### Notes on defect formation energy and maximum gap near the Fermi level in point defects in crystals that contain selenium

For each of 15 point defects in crystals that contain selenium, the defect formation energy and maximum gap near the Fermi level were calculated with PBE+D3(BJ), using GPAW 26.7.0, and are entered in the table.

\begin{tabular}{lrrrr}
\hline
crystal & crystal structure & defect & defect formation energy (eV) & max. gap near the Fermi level (eV) \\
\hline
Mo2Se3S & P3m1 & F interstitial, cell of 25 atoms & -0.27 & 0.32 \\
GaSe & R3m & Li interstitial, cell of 29 atoms & -0.25 & 0.81 \\
GaIn3Se4 & P3m1 & In-on-Ga antisite, cell of 32 atoms & 0.05 & 0.43 \\
W2SeS3 & P-3m1 & Se-on-S antisite (site 2 of 3), cell of 36 atoms & 0.59 & 0.69 \\
ZrSe2 & CdI2 type & Se-on-Zr antisite, cell of 27 atoms & 0.87 & 0.23 \\
WMoSe4 & P-6m2 & O interstitial, cell of 25 atoms & 0.91 & 0.70 \\
Pt2Sn2SeS7 & P3m1 & S interstitial, cell of 37 atoms & 0.93 & 0.36 \\
Al2SeS & R3m & Al vacancy (next to 1 Al and 3 Se), cell of 27 atoms & 2.57 & 1.64 \\
GaIn3Se3S & P3m1 & S vacancy, cell of 31 atoms & 2.88 & 0.43 \\
Sn3SeS5 & P3m1 & S-on-Sn antisite (site 1 of 3), cell of 36 atoms & 2.90 & 0.71 \\
WSe2 & P6\_3/mmc & W vacancy, −3\% biaxial strain in the (0001) plane, cell of 23 atoms & 3.07 & 0.24 \\
WMo3Se2S6 & P3m1 & S vacancy (site 4 of 6), cell of 35 atoms & 3.34 & 0.27 \\
WMoSe2S2 & P3m1 & S vacancy (site 2 of 4), cell of 35 atoms & 3.44 & 0.30 \\
WMoSe3S & P3m1 & S vacancy, cell of 23 atoms & 3.82 & 0.46 \\
HfSn3SeS7 & P3m1 & S vacancy (site 1 of 7), cell of 35 atoms & 4.02 & 0.51 \\
\hline
\end{tabular}

In this table the defect formation energy and the maximum gap near the Fermi level show no clear relation. The highest defect formation energy in the table is that of the S vacancy in HfSn3SeS7 (4.02 eV), the lowest that of the F interstitial in Mo2Se3S (-0.27 eV). Mean defect formation energy: 2.42 eV for the 10 crystals that contain sulfur, 0.93 eV for the rest.

The defect energies are for neutral defects, with atoms exchanged with the pure elements.